Crystals that contain iron compared by formation energy and net spin moment per atom

Listed below are formation energy and net spin moment per atom of 9 crystals that contain iron. Every value was calculated with PBE using VASP 6.6.1.

```
crystal      structure  formation energy (eV/atom)  net moment per atom (μB)
Hf5FeSb2        I4/mcm                       −0.42                     0.000
Cs6Ba3FeSb4   P6_3/mmc                       −0.39                     0.152
Sc6Fe2Sn          Immm                       −0.30                     0.034
YFe4Si          P6/mmm                       −0.29                     0.000
Ta3AlFe8          P3m1                       −0.23                     0.000
Y8Fe5B12          Imm2                       −0.20                     0.158
Fe3Co4Pt5         Pmmm                       −0.16                     1.472
FePd              C2/m                       −0.05                     1.613
TaIn6Fe6        P6/mmm                        0.19                     1.019
```

As a rule, a higher formation energy goes with a larger net spin moment per atom in this table. Ta3AlFe8 runs against this: its formation energy is higher than that of Cs6Ba3FeSb4 (−0.23 eV/atom against −0.39 eV/atom), yet its net spin moment per atom, 0.000 μB, is smaller than the 0.152 μB of Cs6Ba3FeSb4. The formation energy is highest for TaIn6Fe6 (0.19 eV/atom) and lowest for Hf5FeSb2 (−0.42 eV/atom).